## Crystals that contain rhodium: transverse speed of sound and elastic constant C33

The table below gives the transverse speed of sound and elastic constant C33 of 13 crystals that contain rhodium. I calculated all values with MACE-MPA-0 in MACE.

| crystal | structure | transverse speed of sound (km/s) | C33 (GPa) |
|---|---|---|---|
| Ti5Al6Rh | P4/mmm | 4.0 | 168.41 |
| TiAl2Rh | P4/mmm | 3.1 | 189.15 |
| TaAl2Rh | P4/mmm | 2.5 | 191.29 |
| Fe5NiRh4 | P4/m | 2.3 | 216.15 |
| Cu2PtRh | I-4m2 | 2.2 | 253.09 |
| PtRh5B6 | R32 | 3.0 | 281.24 |
| Al6Co5Rh | P4/mmm | 4.2 | 299.65 |
| Al2CoRh | P4/mmm | 3.9 | 311.88 |
| NbCo2Rh | P4/mmm | 3.4 | 316.19 |
| ScRh5 | P6/mmm | 2.6 | 336.97 |
| Co2PtRh | P3m1 | 2.6 | 353.84 |
| NbRh | P4/mmm | 2.7 | 371.45 |
| Co2RhMo | P4/mmm | 3.6 | 407.08 |

In this table, the elastic constant C33 and the transverse speed of sound show no clear relation to each other. Al6Co5Rh has the highest transverse speed of sound in the table, at 4.2 km/s, while Cu2PtRh has the lowest, at 2.2 km/s. The 5 crystals that contain aluminium have a mean transverse speed of sound of 3.5 km/s, and the others one of 2.8 km/s.